Lattice parameter a, Young's modulus and elastic constant C33 of selected crystals of space group P3m1 that contain sulfur

Below are 7 crystals of space group P3m1 that contain sulfur with their lattice parameter a, Young's modulus and elastic constant C33. The values come from PET-OMAD-S+D3(BJ) calculations in UPET 0.3.1.

| crystal | a (Å) | Young's modulus (GPa) | C33 (GPa) |
|---|---|---|---|
| Al3GaTe2SeS | 3.8165 | 41.66 | 39.64 |
| Cd3Te2S | 4.3713 | 38.67 | 80.04 |
| MgCdHgS3 | 4.0550 | 40.10 | 91.64 |
| Cd4SeS3 | 4.1227 | 40.49 | 94.83 |
| Mo4TeSe3S4 | 3.1951 | 115.51 | 95.32 |
| W4TeS7 | 3.1541 | 129.10 | 99.77 |
| Zn4SeS3 | 3.7941 | 83.09 | 142.40 |

The lattice parameter a ranges from 3.1541 Å for W4TeS7 to 4.3713 Å for Cd3Te2S. Crystals with a larger lattice parameter a mostly have a lower Young's modulus. The tendency does not hold for Cd4SeS3 and MgCdHgS3. Although Cd4SeS3 has the larger lattice parameter a of the two (4.1227 Å, 4.0550 Å), its Young's modulus of 40.49 GPa is higher than the 40.10 GPa of MgCdHgS3. With almost equal lattice parameters a, 3.8165 Å for Al3GaTe2SeS and 3.7941 Å for Zn4SeS3, the two still differ clearly in Young's modulus (41.66 GPa, 83.09 GPa).